We calculated the mean nearest-neighbour distance and elastic constant C44 of 6 crystals that contain indium with AM05 in SIESTA. The table gives the values.

| crystal | mean nearest-neighbour distance (Å) | C44 (GPa) |
|---|---|---|
| AlInO3 (R3m) | 1.949 | 103 |
| InN (zinc blende) | 2.178 | 76 |
| MgIn2O4 (spinel) | 2.098 | 69 |
| InAg3 (Cu3Au type) | 2.948 | 50 |
| InCd2AgSe4 (I-42m) | 2.629 | 21 |
| InCuO2 (R-3m) | 1.926 | 13 |

The elastic constant C44 did not follow the mean nearest-neighbour distance in any clear way across these crystals. AlInO3 and InCuO2 had nearly the same mean nearest-neighbour distance (1.949 Å and 1.926 Å) but a clearly different elastic constant C44: 103 GPa against 13 GPa.